### Calculated Fermi velocity and volume per atom for crystals of three elements

This entry lists 10 crystals of three elements together with their Fermi velocity and volume per atom, which I obtained from HSEsol calculations in the unnamed plane-wave code.

```
crystal     structure  mean Fermi velocity (×10⁵ m/s)  volume per atom (Å³)
NiPdSi2          Pmm2                             7.9                12.428
CuPd2Sn        P4/mmm                             8.4                14.936
MgScAu2       Heusler                             9.1                18.004
CoPtSi   half-Heusler                             9.6                13.154
PdPtSi   half-Heusler                             7.6                14.905
PtRhSi   half-Heusler                            11.3                14.341
NiRuSi2          P4mm                             4.0                11.879
MgScAg2       Heusler                             6.7                18.588
MgScZn2       Heusler                             8.6                17.312
PtSiGe   half-Heusler                            11.0                16.517
```

Of all entries, MgScAg2 comes out with the largest volume per atom (18.588 Å³), while NiRuSi2 has the smallest (11.879 Å³). As far as I can tell, the Fermi velocity and the volume per atom vary independently in this table. Mean volume per atom: 17.968 Å³ over the 3 crystals that contain magnesium, 14.023 Å³ over the rest.